Calculated densities of states near the Fermi level of crystals that contain zinc

The table lists the densities of states near the Fermi level of 11 crystals that contain zinc, calculated with revTPSS in VASP. The crystal structures had previously been relaxed with r2SCAN. Unlike the other columns, the mean atomic mass comes directly from the formula.

```
crystal       structure  DOS within 0.2 eV of the Fermi level (states/eV per atom)  mean atomic mass (u)
MgZnS2           P4/mmm                                                      0.115                 38.45
ZnCu          CsCl type                                                      0.245                 64.46
MgZn2       cubic Laves                                                      0.229                 51.69
Mg2ZnHgO4        P4/mmm                                                      0.099                 47.32
Zn3P2             Pn-3m                                                      0.102                 51.62
Zn2PbSbP           P4mm                                                      0.366                 98.14
CaZn2Sb2          P-3m1                                                      0.035                 82.87
MgZn2              C2/c                                                      0.260                 51.69
Zn2SiSnBi4          I-4                                                      0.078                139.18
Zn4As2Se          P-6m2                                                      0.058                 70.05
SrZn2Sb2          P-3m1                                                      0.034                 92.38
```

The mean atomic mass and the density of states near the Fermi level appear unrelated for these crystals.